Table of maximum atomic spin moments for crystals that contain vanadium

For 14 crystals that contain vanadium, optB88-vdW calculations in SIESTA yield the maximum atomic spin moments shown in the table. The crystal structures come from an earlier relaxation with PBE. The formula alone sets the mean atomic mass, so this column is not a calculated result.

| crystal | max. spin moment of an atom (μB) | mean atomic mass (u) |
|---|---|---|
| V3Hg8Pd (P4/mmm) | 3.03 | 155.33 |
| YHf2V (Pmm2) | 1.78 | 124.21 |
| V3Cd8Pd (P4/mmm) | 2.71 | 96.54 |
| V4AlTe8 (F-43m) | 1.55 | 96.27 |
| VBiSe2O2 (Cmmm) | 0.85 | 74.98 |
| Zr3VN (Cmcm) | 1.75 | 67.72 |
| HfTiVN3 (Imm2) | 1.14 | 53.22 |
| VWO4 (I-4m2) | 2.01 | 49.80 |
| HfVO4 (I-4m2) | 1.02 | 48.90 |
| NbVO4 (Imm2) | 1.61 | 34.64 |
| SrMgVO4 (I4mm) | 0.77 | 32.41 |
| V2O3 (R-3c) | 1.50 | 29.98 |
| TiVO4 (Cmmm) | 0.94 | 27.13 |
| TiVO4 (I-4m2) | 0.96 | 27.13 |

The maximum atomic spin moment ranges from 0.77 μB for SrMgVO4 up to 3.03 μB for V3Hg8Pd. A higher mean atomic mass usually goes with a larger maximum atomic spin moment in this set. One exception is VBiSe2O2 compared with NbVO4. Its mean atomic mass is higher (74.98 u against 34.64 u), while its maximum atomic spin moment is smaller (0.85 μB against 1.61 μB). Another exception involves V4AlTe8 and VWO4. V4AlTe8 shows the higher mean atomic mass, 96.27 u versus 49.80 u, but its maximum atomic spin moment of 1.55 μB is smaller than the 2.01 μB of VWO4. Similar mean atomic masses, 49.80 u for VWO4 and 48.90 u for HfVO4, go with distinct maximum atomic spin moments, 2.01 μB and 1.02 μB.